Worked example: minimum optical phonon frequency, lattice parameter a and band gap of crystals of space group Fm-3m that contain selenium

Below you will find 6 crystals of space group Fm-3m that contain selenium, together with their minimum optical phonon frequency, lattice parameter a and band gap. These numbers were calculated using VASP and PBEsol.

```
crystal,min. optical phonon at Γ (cm⁻¹),a (Å),band gap (eV)
Na6Se2ClO8F,56.63,10.39,3.8
Cs2SeBr6,38.60,10.68,1.7
Rb2SeCl6,38.07,9.97,2.4
Ba2HfTiSe6,-58.88,10.17,0.0
Ag2SeBr6,-91.52,9.89,0.7
ScTaPb2Se6,-124.94,10.12,0.0
```

As a rule, crystals with a higher minimum optical phonon frequency also have a larger band gap, though there are exceptions. Compared with Rb2SeCl6, Cs2SeBr6 has the higher minimum optical phonon frequency (38.60 cm⁻¹ against 38.07 cm⁻¹), yet its band gap of 1.7 eV is smaller than the 2.4 eV of Rb2SeCl6.

A word on reading the table: phonon frequencies listed as negative are really imaginary frequencies. Whenever one appears, the structure is not stable in this form.